# Crystals that contain magnesium, effective electron mass and band gap

Below are effective electron mass and band gap of 16 crystals that contain magnesium, calculated with rev-vdW-DF2 using Quantum ESPRESSO.

```
crystal	electron mass (mₑ)	band gap (eV)
MgGeO2 (Pnma)	0.587	1.314
MgHf2GeO6 (R3)	1.897	3.052
MgPbI4 (R-3m)	0.682	1.495
MgCdSn2O4 (Pm)	0.460	0.649
MgSnS2 (P4mm)	0.353	0.644
MgGe2O3 (P4mm)	0.525	1.098
MgGeO2 (Cm)	0.848	1.460
MgGa2H8 (P-3m1)	0.481	3.539
Mg2Sc2Te2S3 (P-3m1)	1.870	1.525
MgIn2S4 (P6_3mc)	0.146	0.476
MgPbS2 (P3m1)	0.492	1.103
MgGe3O4 (Amm2)	0.430	1.296
Mg2Ga2Te2S3 (P-3m1)	0.279	1.067
MgZn2SnO4 (Cm)	0.236	0.940
MgSnO2 (Aem2)	0.390	1.165
MgSn7O8 (R3m)	0.824	0.759
```

The band gap ranges from 0.476 eV for MgIn2S4 to 3.539 eV for MgGa2H8. Where the effective electron mass is larger, the band gap is mostly larger as well. Compare MgSn7O8 and MgGe3O4: the effective electron mass of MgSn7O8 is larger (0.824 mₑ against 0.430 mₑ), while its band gap is smaller (0.759 eV against 1.296 eV). MgGeO2 (Cm) is likewise an exception. Compared with MgGa2H8, it has the larger effective electron mass (0.848 mₑ against 0.481 mₑ), while its band gap (1.460 eV) is smaller than that of MgGa2H8 (3.539 eV).